Calculated band gap and lattice parameter a for crystals of space group I4_1/a

This table contains 13 crystals of space group I4_1/a with their band gap and lattice parameter a, calculated with PBEsol in VASP 6.6.1. The mean atomic mass is not a calculated result. It follows from the chemical formula.

| crystal | mean atomic mass (u) | band gap (eV) | a (Å) |
|---|---|---|---|
| AuSn4 | 134.36 | 0.00 | 6.23 |
| In4Au | 131.25 | 0.00 | 6.17 |
| In4Pd | 113.14 | 0.00 | 6.07 |
| CaWSe4 | 89.97 | 0.32 | 6.40 |
| TaBiO4 | 75.65 | 3.24 | 5.31 |
| CaMoSe4 | 75.32 | 0.00 | 6.37 |
| CaWS4 | 58.69 | 0.80 | 6.14 |
| WPO4 | 46.47 | 0.00 | 4.75 |
| TiNbS4 | 44.84 | 0.00 | 5.99 |
| KIO4 | 38.33 | 2.32 | 5.75 |
| NaIO4 | 35.65 | 1.82 | 5.34 |
| CaCu2O4 | 33.02 | 0.63 | 5.70 |
| KClO4 | 23.09 | 5.53 | 5.25 |

In most cases, the higher the mean atomic mass, the larger the lattice parameter a. TaBiO4 departs from the tendency relative to TiNbS4: mean atomic mass 75.65 u against 44.84 u, lattice parameter a 5.31 Å against 5.99 Å. Its lattice parameter a is thus smaller although its mean atomic mass is higher.

Likewise, WPO4 (mean atomic mass 46.47 u, lattice parameter a 4.75 Å) and CaCu2O4 (mean atomic mass 33.02 u, lattice parameter a 5.70 Å) do not follow the tendency: WPO4 has the higher mean atomic mass, but its lattice parameter a is smaller. Mean lattice parameter a: 5.35 Å for the 6 crystals that contain oxygen, 6.20 Å for the rest.

Band gaps from PBEsol generally underestimate measured values.